Calculations with PBEsol in the unnamed plane-wave code supplied the density of states near the Fermi level, change in volume per atom and distance to the site's neighbours of the 11 silicon-doped crystals that contain platinum shown in the table.

| crystal | crystal structure | defect | DOS within 0.4 eV of the Fermi level (states/eV per atom) | change in volume (%) | mean distance to neighbours (Å) |
|---|---|---|---|---|---|
| Sc4GaPt3 | R-3m | Si-doped, cell of 32 atoms | 0.6 | −0.290 | 3.00 |
| Ti2Al2Cu2PtIr | P-4m2 | Si-doped, cell of 32 atoms | 0.5 | −0.432 | 2.60 |
| Zn3Al2Pt3 | Pm | Si-doped, cell of 32 atoms | 0.3 | −0.136 | 2.72 |
| PdPtGe | Pm | Si-doped, cell of 27 atoms | 0.2 | −0.495 | 2.56 |
| Al3NiPt | Cm | Si-doped, −0.5% biaxial strain in the (11-20) plane, cell of 30 atoms | 0.2 | −0.209 | 2.74 |
| AlPt3 | Cu3Au type | Si-doped, cell of 32 atoms | 0.5 | −0.168 | 2.73 |
| AgPtBi2 | P-3m1 | Si-doped, cell of 36 atoms | 0.4 | −1.947 | 2.54 |
| Ga7Pt3 | Im-3m | Si-doped, cell of 40 atoms | 0.2 | −0.295 | 2.51 |
| Al6Ni2CuPt | P3m1 | Si-doped, cell of 30 atoms | 0.2 | −0.679 | 2.39 |
| AlPt | P2_13 | Si-doped, cell of 32 atoms | 0.1 | −0.234 | 2.56 |
| AlCuPt2 | P4/mmm | Si-doped, cell of 32 atoms | 0.2 | −0.214 | 2.67 |

The change in volume per atom ranges from −1.947 % for Si-doped AgPtBi2 to −0.136 % for Si-doped Zn3Al2Pt3. A larger distance to the site's neighbours tends to go with a larger change in volume per atom, although not in every case. One departure from the trend concerns Si-doped Sc4GaPt3 and Si-doped Zn3Al2Pt3. The distance to the site's neighbours is 3.00 Å for Si-doped Sc4GaPt3 and 2.72 Å for Si-doped Zn3Al2Pt3, while the change in volume per atom is −0.290 % and −0.136 % respectively, so the change in volume per atom of Si-doped Sc4GaPt3 is smaller.